Calculated density, formation energy and mean nearest-neighbour distance of crystals that contain lithium

The table lists the density, formation energy and mean nearest-neighbour distance of 9 crystals that contain lithium, calculated with PET-OMAD-S in UPET.

<table>
<tr><th>crystal</th><th>structure</th><th>density (g/cm³)</th><th>formation energy (eV/atom)</th><th>mean nearest-neighbour distance (Å)</th></tr>
<tr><td>Li3La</td><td>Cu3Au type</td><td>2.4</td><td>0.3463</td><td>3.38</td></tr>
<tr><td>Li3In</td><td>I4/mmm</td><td>3.2</td><td>−0.2495</td><td>2.91</td></tr>
<tr><td>LiAg3Se2</td><td>C2/m</td><td>6.8</td><td>−0.3122</td><td>2.62</td></tr>
<tr><td>Li4ZnCd3As4</td><td>P-43m</td><td>5.2</td><td>−0.4734</td><td>2.63</td></tr>
<tr><td>LiTiRh2</td><td>Heusler</td><td>8.3</td><td>−0.6413</td><td>2.57</td></tr>
<tr><td>LiCuS</td><td>half-Heusler</td><td>4.2</td><td>−0.7562</td><td>2.37</td></tr>
<tr><td>LiInSe2</td><td>Pna2_1</td><td>4.5</td><td>−0.8387</td><td>2.54</td></tr>
<tr><td>Na3LiBr4</td><td>Pm-3m</td><td>3.3</td><td>−1.6394</td><td>2.91</td></tr>
<tr><td>NaLi2Y3S6</td><td>C2/m</td><td>3.3</td><td>−1.9066</td><td>2.70</td></tr>
</table>

The largest and smallest values of the mean nearest-neighbour distance are those of Li3La (3.38 Å) and LiCuS (2.37 Å). Crystals with a larger mean nearest-neighbour distance generally have a lower density. Although LiAg3Se2 has a larger mean nearest-neighbour distance than LiCuS (2.62 Å and 2.37 Å), its density of 6.8 g/cm³ is higher than the 4.2 g/cm³ of LiCuS. LiTiRh2 and LiInSe2 have nearly the same mean nearest-neighbour distance (2.57 Å and 2.54 Å) but clearly different values of density (8.3 g/cm³ and 4.5 g/cm³).